# Calculated electron affinity, minimum direct gap and ionisation energy of films with (11-20) faces

With PBEsol in Quantum ESPRESSO, the electron affinity, minimum direct gap and ionisation energy were calculated for 14 films with (11-20) faces. The table collects the results.

| crystal | crystal structure | film | electron affinity (eV) | minimum direct gap (eV) | ionisation energy (eV) |
|---|---|---|---|---|---|
| Cs2BrCl(11-20) | R-3m | 10.0 Å | 1.34 | 4.0 | 5.368 |
| MgScGaO4(11-20) | R3m | 4.9 Å | 2.56 | 3.1 | 5.637 |
| Rb3Sr3Se2C3O7F3(11-20) | – | 8 Å, Se at the surface | 2.25 | 2.8 | 5.034 |
| ZnS(11-20) | R3m | 5.7 Å | 3.48 | 2.7 | 6.137 |
| Zn3Cd2Se2S3(11-20) | R3m | 8.0 Å | 4.03 | 2.0 | 6.003 |
| YZnPO(11-20) | R-3m | 7.7 Å | 2.83 | 1.4 | 4.245 |
| CdPbTe2(11-20) | R-3m | 4.4 Å | 3.94 | 1.4 | 4.924 |
| CdHgSeS(11-20) | R3m | 6.4 Å | 4.47 | 1.1 | 5.557 |
| GaBSb2(11-20) | R3m | 4.0 Å | 4.17 | 1.1 | 5.049 |
| In4AsP3(11-20) | R3m | 10.5 Å | 4.16 | 1.0 | 5.090 |
| MgPbSeC(11-20) | R3m | 3.9 Å | 4.57 | 0.7 | 5.157 |
| GeSn2Te2Se(11-20) | P3m1 | 8.5 Å | 4.08 | 0.7 | 4.615 |
| Cd3Se2S(11-20) | P-3m1 | 7.9 Å | 4.77 | 0.6 | 5.336 |
| YScAl2N4(11-20) | R-3m | 4.7 Å | 3.09 | 0.4 | 3.520 |

At the top end of the electron affinity range stands Cd3Se2S(11-20) with 4.77 eV. The bottom end is Cs2BrCl(11-20) with 1.34 eV. Sorting by electron affinity brings out a trend: the minimum direct gap is mostly smaller where the electron affinity is larger, even if not in every case. Not every pair follows this. CdHgSeS(11-20) has a larger electron affinity than YScAl2N4(11-20), 4.47 eV against 3.09 eV, yet its minimum direct gap is larger: 1.1 eV against 0.4 eV. Averaged over the 3 crystals that contain oxygen, the electron affinity is 2.55 eV, against 3.83 eV for the rest.